The longitudinal speed of sound, formation energy, shear modulus and volume per atom of crystals of space group Pm

The table below lists the longitudinal speed of sound, formation energy, shear modulus and volume per atom of 12 crystals of space group Pm, all calculated with PET-OMAD-S+D3(BJ) in UPET.

| crystal | longitudinal speed of sound (km/s) | formation energy (eV/atom) | shear modulus (GPa) | volume per atom (Å³) |
|---|---|---|---|---|
| Si5PbN8 | 7.53 | -0.82 | 86.8 | 11.2 |
| Si3Ge2SnN8 | 7.25 | -0.66 | 72.4 | 11.7 |
| Si2Ge3SnN8 | 7.08 | -0.51 | 69.8 | 12.1 |
| Ge5SnN8 | 6.26 | -0.17 | 62.1 | 12.7 |
| ScAl3In4N8 | 6.60 | -0.76 | 60.2 | 13.1 |
| TiSiGeN4 | 6.54 | -0.93 | 50.3 | 11.8 |
| Ga4In4AsP7 | 5.04 | -0.24 | 35.5 | 22.3 |
| Zr3HfPb4S12 | 3.49 | -1.29 | 28.6 | 21.4 |
| AlInBiP | 3.76 | 0.01 | 19.4 | 27.2 |
| Mg3Zn2Cd3S8 | 4.88 | -1.02 | 18.5 | 21.8 |
| Mg3ZnCd4S8 | 4.71 | -0.99 | 16.7 | 22.5 |
| Cs4Pb4BrCl11 | 2.59 | -1.63 | 9.3 | 30.9 |

Crystals with a higher longitudinal speed of sound tend to have a higher shear modulus as well, although the relation is not strict. The comparison of Mg3Zn2Cd3S8 with Zr3HfPb4S12 runs against this pattern. Although Mg3Zn2Cd3S8 has a higher longitudinal speed of sound (4.88 km/s versus 3.49 km/s), its shear modulus of 18.5 GPa is lower than that of Zr3HfPb4S12 (28.6 GPa). In this set, Si5PbN8 stands at the top in longitudinal speed of sound, with 7.53 km/s, and Cs4Pb4BrCl11 at the bottom, with 2.59 km/s. The mean longitudinal speed of sound is 6.88 km/s among the 6 crystals that contain nitrogen and 4.08 km/s among those that do not.